Log entry: electron affinity, ionisation energy and minimum direct gap of films with (100) faces

I calculated the electron affinity, ionisation energy and minimum direct gap of 14 films with (100) faces with PBE in VASP, and the table below lists the results. I used structures relaxed beforehand with PBEsol.

| crystal | crystal structure | film | electron affinity (eV) | ionisation energy (eV) | minimum direct gap (eV) |
|---|---|---|---|---|---|
| CsRbO2(100) | Imm2 | 4.2 Å | 0.976 | 1.93 | 0.959 |
| Al2O3(100) | C2/m | 11.5 Å | 2.556 | 6.92 | 4.489 |
| ZrHfO4(100) | I-4m2 | 8.0 Å | 2.726 | 6.71 | 4.339 |
| Mg3H2Cl4(100) | I4/mmm | 14.6 Å | 3.367 | 7.40 | 4.033 |
| HfTiO4(100) | I-4m2 | 5.8 Å | 4.018 | 6.61 | 2.854 |
| Sc2GeTe4(100) | I-4m2 | 8.7 Å | 4.129 | 4.63 | 0.649 |
| Al2GaInN4(100) | I-4 | 9.1 Å | 4.256 | 4.72 | 0.580 |
| In2Te5(100) | I4/m | 12.0 Å | 4.346 | 5.36 | 1.085 |
| NbAlO4(100) | C2/m | 17.4 Å | 4.429 | 7.64 | 3.321 |
| Al2GaAs3(100) | I-4m2 | 10.1 Å | 4.437 | 5.18 | 1.254 |
| Si3GeC2(100) | Imm2 | 9.4 Å | 4.704 | 5.27 | 0.564 |
| GaInO3(100) | C2/m | 19.0 Å | 4.821 | 6.63 | 1.853 |
| HfMoO5(100) | Pmn2_1 | 9.6 Å | 5.448 | 6.95 | 1.657 |
| SiGeO4(100) | Pmn2_1 | 7.0 Å | 5.829 | 6.91 | 1.077 |

Al2O3(100) has the largest minimum direct gap in the table (4.489 eV), and Si3GeC2(100) has the smallest minimum direct gap (0.564 eV). On the whole the ionisation energy goes up with the minimum direct gap, with some exceptions. One exception is CsRbO2(100): its minimum direct gap is larger than that of Si3GeC2(100) (0.959 eV against 0.564 eV), yet its ionisation energy is lower (1.93 eV against 5.27 eV). The same kind of break shows up for Al2O3(100) and NbAlO4(100). With 4.489 eV, Al2O3(100) has a larger minimum direct gap than NbAlO4(100) with 3.321 eV, but Al2O3(100) ends up with the lower ionisation energy, 6.92 eV versus 7.64 eV. Averaged over the 3 crystals that contain germanium, the minimum direct gap is 0.763 eV. For the rest it is 2.402 eV.